### Longitudinal speed of sound, formation energy and Poisson's ratio in crystals of space group P4_2/mmc that contain oxygen, calculated values

This entry gives longitudinal speed of sound, formation energy and Poisson's ratio for 7 crystals of space group P4_2/mmc that contain oxygen. The values come from MACE-MPA-0 calculations in MACE.

| crystal | longitudinal speed of sound (km/s) | formation energy (eV/atom) | Poisson's ratio |
|---|---|---|---|
| CuO | 5.33 | −0.721 | 0.40 |
| SrTiSnPbO6 | 6.21 | −2.396 | 0.26 |
| BaSrZrPbO6 | 5.76 | −2.582 | 0.27 |
| LaNbAlPbO6 | 6.11 | −2.671 | 0.34 |
| BaSrZrSnO6 | 6.49 | −2.853 | 0.25 |
| LaTiAlPbO6 | 6.63 | −2.914 | 0.27 |
| KSrZrNbO6 | 7.53 | −2.986 | 0.26 |

A higher longitudinal speed of sound mostly goes with a lower formation energy in this table. SrTiSnPbO6 goes against this: its longitudinal speed of sound is higher than that of BaSrZrPbO6 (6.21 km/s against 5.76 km/s), yet its formation energy is higher (−2.396 eV/atom against −2.582 eV/atom). The formation energy of CuO is −0.721 eV/atom, the highest here. The formation energy of KSrZrNbO6 is −2.986 eV/atom, the lowest here.